Calculated band gap and effective electron mass of crystals of space group R-3

We calculated the band gap and effective electron mass of 7 crystals of space group R-3. The method was r2SCAN+rVV10, and the program was VASP. The crystal structures were relaxed beforehand with r2SCAN. Note one point about the mean atomic mass. It is taken from the formula, not calculated.

```
crystal,mean atomic mass (u),band gap (eV),electron mass (mₑ)
TaSn2BiO6,72.3,2.16,1.0
AgSbO3,55.5,0.52,0.2
TlAsF6,49.2,5.34,0.9
KSbO3,41.8,3.50,0.4
CsAsF6,40.2,6.64,0.8
RbAsF6,34.3,6.52,0.9
KAsF6,28.5,6.41,0.9
```

The effective electron mass is largest for TaSn2BiO6 (1.0 mₑ) and smallest for AgSbO3 (0.2 mₑ). The band gap does not follow the effective electron mass in any clear way here.